# Computed distance to the site's neighbours and change in volume per atom of point defects in crystals that contain platinum

This entry records distance to the site's neighbours and change in volume per atom of 17 point defects in crystals that contain platinum. The values were calculated with PBE, using VASP.

```
crystal      crystal structure                                                                 defect  mean distance to neighbours (Å)  change in volume (%)
Pt                         fcc                                             Pd-doped, cell of 27 atoms                           2.7994                  −0.1
MgIn3Pt2                   R3m                                             Pd-doped, cell of 24 atoms                           2.7789                   0.0
BaPtP                    P2_13                                             Rb-doped, cell of 24 atoms                           3.7032                   0.1
K2PtCl4                 P4/mmm                                                               16.7% Sb                           2.6611                   1.4
Na2Pt                     Cmcm  Au-doped, +1.5% biaxial strain in the (10-10) plane, cell of 24 atoms                           3.2054                   0.5
ZnPt                    P4/mmm                                                               6.25% Pd                           2.7538                  −0.2
ZrPtSi                    Pnma                                                               12.5% Ti                           3.0380                  −1.1
TiPtSi            half-Heusler                                             Ir-doped, cell of 24 atoms                           2.5274                   0.0
Y2NiPtBi2                  R3m                                             Co-doped, cell of 24 atoms                           2.8137                  −0.1
PdPt                    P4/mmm                     6.25% Fe, −0.75% biaxial strain in the (001) plane                           2.7481                  −0.3
Fe2Ni2PdPt3               Cmmm                                                                 25% Co                           2.6785                  −0.6
Pt4Si3Ge                    Pm                                                               16.7% In                           2.7858                   3.6
PtSi                      Pnma                                                               6.25% Ag                           2.7299                   0.7
NiPtSi2                 Pmn2_1                      12.5% Pd, −3.6% biaxial strain in the (010) plane                           2.6491                   0.9
ScPt3               Cu3Au type                                                               16.7% Li                           2.8208                  −1.2
AlPt3               Cu3Au type                                             Fe-doped, cell of 32 atoms                           2.7627                  −0.1
PtSnSe4                   Imma                                             Fe-doped, cell of 24 atoms                           2.4558                  −1.3
```

In distance to the site's neighbours, the table spanned 2.4558 Å (Fe-doped PtSnSe4) to 3.7032 Å (Rb-doped BaPtP). Across these crystals, the distance to the site's neighbours showed no clear dependence on the change in volume per atom.